### Crystals of space group Pmn2_1 that contain oxygen: transverse speed of sound, Young's modulus and volume per atom

The table holds transverse speed of sound, Young's modulus and volume per atom for 7 crystals of space group Pmn2_1 that contain oxygen. The values come from MACE-MPA-0+D3(BJ) calculations run in MACE 0.3.16.

| crystal | transverse speed of sound (km/s) | Young's modulus (GPa) | volume per atom (Å³) |
|---|---|---|---|
| CdBi2O6 | 2.43 | 121 | 14.6 |
| HfSnO4 | 3.43 | 244 | 12.5 |
| ZrGeO4 | 4.03 | 236 | 11.3 |
| ScInO3 | 2.94 | 143 | 11.3 |
| HfGeO4 | 3.60 | 264 | 11.0 |
| HfSiO4 | 4.13 | 323 | 10.1 |
| ScTiO3 | 4.50 | 249 | 9.7 |

Volume per atom ranges from 9.7 Å³ for ScTiO3 to 14.6 Å³ for CdBi2O6. As a rule, a higher transverse speed of sound goes with a smaller volume per atom, though not in every case. Compare HfSnO4 with ScInO3: transverse speed of sound 3.43 km/s against 2.94 km/s, volume per atom 12.5 Å³ against 11.3 Å³. The transverse speed of sound of HfSnO4 is higher, yet its volume per atom is larger.